## Volume per atom and maximum zone-centre phonon frequency without LO shift of crystals that contain indium

Using tblite with GFN1-xTB, we calculated the volume per atom and maximum zone-centre phonon frequency without LO shift of 12 crystals that contain indium. The table summarises these values. We should keep in mind that the mean atomic mass comes from the formula alone, not from the calculations.

```
crystal,volume per atom (Å³),"max. phonon at Γ, no LO shift (cm⁻¹)",mean atomic mass (u)
In5AsP4 (R3m),26.86,349.21,77.3
Al3InP4 (P-43m),22.64,360.39,40.0
Al2GaInBAs5 (R3m),21.14,605.93,62.4
Al2Ga3InP6 (Pm),22.54,392.01,47.0
In4As3P (Cm),27.63,324.74,89.4
AlInAsP (R3m),23.67,384.31,61.9
In5SbAs4 (I-4m2),29.40,233.29,99.6
Al3GaInP5 (R3m),22.56,405.55,42.0
GaIn3BN5 (R3m),14.00,1037.11,49.5
InB5P6 (P-62m),17.33,963.50,29.6
InB3As4 (P-43m),16.41,577.20,55.9
Ga5InAs3P3 (Pm),23.44,344.00,65.1
```

The maximum zone-centre phonon frequency without LO shift ranges from 233.29 cm⁻¹ for In5SbAs4 up to 1037.11 cm⁻¹ for GaIn3BN5. Crystals with a higher maximum zone-centre phonon frequency without LO shift mostly have a smaller volume per atom, although this is a tendency rather than a strict rule.

Not every pair follows this. Although In5AsP4 has a higher maximum zone-centre phonon frequency without LO shift than Ga5InAs3P3 (349.21 cm⁻¹ against 344.00 cm⁻¹), its volume per atom is larger (26.86 Å³ against 23.44 Å³). Averaged over the 4 crystals that contain boron, the maximum zone-centre phonon frequency without LO shift is 795.93 cm⁻¹, compared with 349.19 cm⁻¹ for the remaining crystals.